# Calculated maximum gap near the Fermi level, maximum atomic spin moment, distance to the site's neighbours and change in volume per atom for point defects in crystals that contain sulfur

Below are the maximum gap near the Fermi level, maximum atomic spin moment, distance to the site's neighbours and change in volume per atom of 7 point defects in crystals that contain sulfur. Each value was computed with PBE in VASP.

```
crystal    crystal structure                                              defect  max. gap near the Fermi level (eV)  max. spin moment of an atom (μB)  mean distance to neighbours (Å)  change in volume (%)
Zn4CdS5                  R3m                                               20% N                               0.446                              0.50                           2.3450                 −4.88
K2S             antifluorite                          As-doped, cell of 24 atoms                               1.352                              0.33                           3.3591                  2.64
Rb2PtS2                 Immm                                            14.3% Au                               0.601                              0.27                           2.5311                  1.00
CdS                 wurtzite  5.56% As, −0.8% biaxial strain in the (0001) plane                               0.682                              0.23                           2.6207                  0.79
ZnS                   Cmc2_1   6.25% As, −1% biaxial strain in the (10-10) plane                               1.614                              0.21                           2.4234                  0.87
Sc2CdS4                  I-4                          Pb-doped, cell of 35 atoms                               1.333                              0.12                           2.7016                  1.46
HfSnSe2S2                 C2                          Sb-doped, cell of 30 atoms                               0.613                              0.11                           2.5701                  0.98
```

As-doped K2S has the largest change in volume per atom in the table (2.64 %). The smallest change in volume per atom is found for Zn4CdS5 with 20% N (−4.88 %). Crystals with a larger change in volume per atom tend to have a larger distance to the site's neighbours. The tendency does not hold for Rb2PtS2 with 14.3% Au and CdS with 5.56% As. The change in volume per atom of Rb2PtS2 with 14.3% Au, 1.00 %, is larger than that of CdS with 5.56% As, 0.79 %, but its distance to the site's neighbours, 2.5311 Å, is smaller than the 2.6207 Å of CdS with 5.56% As. Averaged over the 3 crystals that contain cadmium, the change in volume per atom is −0.88 %, compared with 1.37 % for the rest.